This table covers 6 crystals that contain silicon. It gives their net spin moment per atom and density of states near the Fermi level, calculated with r2SCAN. The program was VASP. The atomic positions and cells were relaxed with PBE before this step.

```
crystal      structure  net moment per atom (μB)  DOS within 0.2 eV of the Fermi level (states/eV per atom)
Nb2MnSi6          C222                      0.12                                                       0.24
VSi4SnC4          P3m1                      0.30                                                       0.27
CoNi2Pt3Si3       P3m1                      0.23                                                       0.41
Fe6SiGe         P4/mmm                      1.91                                                       0.45
CoRu3Si4            Pm                      0.12                                                       0.55
TiSi2         fluorite                      0.25                                                       0.69
```

The density of states near the Fermi level is highest for TiSi2, 0.69 states/eV per atom, and lowest for Nb2MnSi6, 0.24 states/eV per atom. In this table the density of states near the Fermi level and the net spin moment per atom show no clear relation.